Calculated values of the work function and density of states near the Fermi level are given below for 7 films with (010) faces that contain phosphorus. They were obtained with PBEsol, using VASP 6.6.1. Relaxation of the crystal structures had been carried out with PBE before the present calculations were made.

```json
[
  {"crystal": "CoWP(010)", "crystal structure": "Pnma", "film": "3.8 Å", "work function (eV)": 4.63, "DOS within 0.2 eV of the Fermi level (states/eV per atom)": 1.069},
  {"crystal": "TaNbAsP(010)", "crystal structure": "Imm2", "film": "5.1 Å", "work function (eV)": 4.50, "DOS within 0.2 eV of the Fermi level (states/eV per atom)": 0.997},
  {"crystal": "ZrHfNiP(010)", "crystal structure": "P2_1/m", "film": "7.2 Å", "work function (eV)": 3.71, "DOS within 0.2 eV of the Fermi level (states/eV per atom)": 0.857},
  {"crystal": "Nb2AsP(010)", "crystal structure": "Imm2", "film": "6.9 Å", "work function (eV)": 4.67, "DOS within 0.2 eV of the Fermi level (states/eV per atom)": 0.607},
  {"crystal": "Ta2AsP(010)", "crystal structure": "Imm2", "film": "6.8 Å", "work function (eV)": 4.78, "DOS within 0.2 eV of the Fermi level (states/eV per atom)": 0.511},
  {"crystal": "TaNb5P6(010)", "crystal structure": "Imm2", "film": "15.1 Å", "work function (eV)": 4.67, "DOS within 0.2 eV of the Fermi level (states/eV per atom)": 0.428},
  {"crystal": "WP2(010)", "crystal structure": "Cmc2_1", "film": "22.4 Å", "work function (eV)": 4.97, "DOS within 0.2 eV of the Fermi level (states/eV per atom)": 0.299}
]
```

Of all entries, the density of states near the Fermi level of CoWP(010) is the highest, with 1.069 states/eV per atom. The density of states near the Fermi level of WP2(010) is the lowest, with 0.299 states/eV per atom. Crystals with a higher density of states near the Fermi level tend to have a smaller work function. The tendency does not hold for CoWP(010) and ZrHfNiP(010). Here CoWP(010) has the higher density of states near the Fermi level (1.069 states/eV per atom, against 0.857 states/eV per atom for ZrHfNiP(010)), but its work function, 4.63 eV, is larger than the 3.71 eV found for ZrHfNiP(010).